Calculated maximum zone-centre phonon frequency without LO shift, minimum optical phonon frequency and mean nearest-neighbour distance of crystals of space group P4/mmm that contain arsenic

In this example we computed the maximum zone-centre phonon frequency without LO shift, minimum optical phonon frequency and mean nearest-neighbour distance of 15 crystals of space group P4/mmm that contain arsenic. Every calculation used PET-OMAD-S and was run in UPET.

| crystal | max. phonon at Γ, no LO shift (cm⁻¹) | min. optical phonon at Γ (cm⁻¹) | mean nearest-neighbour distance (Å) |
|---|---|---|---|
| In5Sb4As | 128 | -26.0 | 3.1359 |
| Ag6AsP | 163 | 33.5 | 2.8396 |
| Cs2CuAsBr6 | 153 | 38.0 | 2.8362 |
| Li2Mg3As2Te | 381 | -99.2 | 2.7660 |
| GaPt6As | 182 | -62.2 | 2.7534 |
| Al2SbAs | 264 | -72.2 | 2.7391 |
| LuAl2InAs4 | 208 | -34.3 | 2.7238 |
| Li2Mg3As2Se | 398 | 51.3 | 2.6640 |
| Zn4InAs3 | 214 | 12.1 | 2.6254 |
| Zn4HgAs3 | 203 | 39.6 | 2.6170 |
| Li2Mg3As2S | 407 | 78.9 | 2.6012 |
| Ca2AsH | 860 | 55.6 | 2.5239 |
| Cd2AsH | 591 | 20.2 | 2.3590 |
| Mg2AsH | 885 | 98.1 | 2.2711 |
| Sr2ScAsO6 | 753 | -212.8 | 2.0671 |

The mean nearest-neighbour distance and the maximum zone-centre phonon frequency without LO shift tended to move in opposite directions. Crystals whose mean nearest-neighbour distance was larger mostly had a maximum zone-centre phonon frequency without LO shift that was lower. Not all crystals followed this. Compared with Zn4HgAs3, Li2Mg3As2Te had a larger mean nearest-neighbour distance, 2.7660 Å against 2.6170 Å, and still a higher maximum zone-centre phonon frequency without LO shift, 381 cm⁻¹ against 203 cm⁻¹.

The table showed phonon frequencies, and a few of them were negative. A negative value here was the usual way to write an imaginary frequency, and it meant that this form of the structure was not stable.